Volumes per atom for a set of crystals that contain nickel

For 13 crystals that contain nickel, the volumes per atom were calculated with PET-OMAD-S, using UPET, and are collected in the table below. The mean atomic mass in the table is fixed by the formula of each crystal, so no calculation is needed for it.

```
crystal	structure	volume per atom (Å³)	mean atomic mass (u)
CoNiSi4	R-3m	12.70	38
MgNi4S6	R-3	14.21	41
YNiC2	Amm2	11.86	43
NiRuSi4	P4/mmm	13.84	45
Al8Co3Ni4Rh	P4/mmm	11.74	46
Ni4Si3Ge	R3	11.55	49
Ni4Si5Ge3	P-43m	13.85	49
Al2InNi	P2/m	16.33	57
NiRuGe4	R-3m	15.79	75
TiNiSn	half-Heusler	16.85	75
HfNiGe2	Pmn2_1	15.65	96
NiPtGe2	Pmn2_1	14.76	100
Ni3Sn2Bi2	C2/m	18.88	119
```

The largest volume per atom belongs to Ni3Sn2Bi2, at 18.88 Å³. The smallest volume per atom belongs to Ni4Si3Ge, at 11.55 Å³. Crystals with a larger volume per atom tend to have a higher mean atomic mass as well, though not without exception. The trend does not hold for MgNi4S6 and Ni4Si3Ge. Although MgNi4S6 has the larger volume per atom, 14.21 Å³ compared with 11.55 Å³, its mean atomic mass of 41 u is lower than that of Ni4Si3Ge, 49 u.